Crystals that contain platinum: minimum optical phonon frequency, Fermi velocity, volume per atom and formation energy

This table records the minimum optical phonon frequency, Fermi velocity, volume per atom and formation energy obtained for 7 crystals that contain platinum. All values were calculated with PBE in SIESTA.

| crystal | min. optical phonon at Γ (cm⁻¹) | mean Fermi velocity (×10⁵ m/s) | volume per atom (Å³) | formation energy (eV/atom) |
|---|---|---|---|---|
| VPt2 (Immm) | 98.4 | 4.47 | 14.7 | -0.5591 |
| Pt2W (Immm) | 102.8 | 5.43 | 15.5 | -0.3441 |
| PdPtSi (half-Heusler) | 170.6 | 6.49 | 15.7 | -0.6174 |
| ZnPtGe2 (P-3m1) | 62.2 | 7.64 | 18.8 | -0.1987 |
| In2Pt (antifluorite) | 125.9 | 11.03 | 22.9 | -0.4097 |
| Cu2Pt (CdI2 type) | 84.7 | 8.21 | 13.4 | -0.0976 |
| NiPtRu2 (P2/m) | 82.9 | 2.98 | 13.7 | 0.1144 |

Minimum optical phonon frequency and formation energy tended to move in opposite directions: where the minimum optical phonon frequency was higher, the formation energy was mostly lower. Pt2W was an exception when compared with VPt2. Its minimum optical phonon frequency was higher, 102.8 cm⁻¹ against 98.4 cm⁻¹, and yet its formation energy was higher, -0.3441 eV/atom against -0.5591 eV/atom. At 0.1144 eV/atom, NiPtRu2 showed the highest formation energy of the table. PdPtSi showed the lowest formation energy, at -0.6174 eV/atom.

Slightly too large volumes, and therefore slightly too low densities, are usual for PBE.